## Calculated mean nearest-neighbour distance and formation energy of crystals that contain niobium

Using VASP 6.6.1 with PBE, we obtained the mean nearest-neighbour distance and formation energy of 7 crystals that contain niobium, listed below. The mean atomic mass comes from the formula alone and needs no calculation.

```
crystal            mean nearest-neighbour distance (Å)  formation energy (eV/atom)  mean atomic mass (u)
Nb3O8 (Cmmm)                                     1.961                       -2.47                    37
Nb3GeO8 (P4/mmm)                                 2.106                       -2.16                    40
ZrTiNb2Si4 (Pmmn)                                2.606                       -0.45                    55
HfNb4C2N3 (R-3m)                                 2.220                       -0.94                    62
Hf3NbO8 (P4/mmm)                                 2.186                       -3.18                    63
HfNb3N4 (Imm2)                                   2.211                       -1.28                    64
Ta3Nb5N8 (Imm2)                                  2.206                       -1.12                    70
```

The formation energy and the mean nearest-neighbour distance broadly rise together: where the formation energy is higher, the mean nearest-neighbour distance is mostly larger. The trend does not hold for Nb3O8 and Hf3NbO8. Although Nb3O8 has the higher formation energy (-2.47 eV/atom versus -3.18 eV/atom), its mean nearest-neighbour distance of 1.961 Å is smaller than the 2.186 Å of Hf3NbO8. The mean formation energy comes to -2.60 eV/atom across the 3 crystals that contain oxygen, and to -0.95 eV/atom across the others.